## Calculated maximum atomic spin moment and change in volume per atom of point defects in crystals that contain silicon

This data set lists the maximum atomic spin moment and change in volume per atom of 7 point defects in crystals that contain silicon, all calculated with PBEsol in VASP.

| crystal | crystal structure | defect | max. spin moment of an atom (μB) | change in volume (%) |
|---|---|---|---|---|
| CoSi | P2_13 | 25% Al | 0.242 | 2.688 |
| SiO2 | P3_121 | 5.56% N | 0.535 | 0.755 |
| In2Si2O7 | C2/m | 4.76% N | 0.499 | 0.610 |
| Si2GeO6 | C2 | 16.7% N | 0.557 | 0.995 |
| Si3GeO8 | C2 | Ga-doped, cell of 24 atoms | 0.138 | 2.163 |
| Co3RuSi4 | R3 | 25% Al | 0.395 | 2.160 |
| Si5GeN8 | I-4 | 6.25% C | 0.347 | 1.154 |

Looking at the maximum atomic spin moment and the change in volume per atom side by side, one tends to fall as the other rises: a larger maximum atomic spin moment mostly comes with a smaller change in volume per atom. One departure from this trend is Si2GeO6 with 16.7% N: its maximum atomic spin moment of 0.557 μB is larger than that of In2Si2O7 with 4.76% N (0.499 μB), yet its change in volume per atom, 0.995 %, is larger than the 0.610 % of In2Si2O7 with 4.76% N.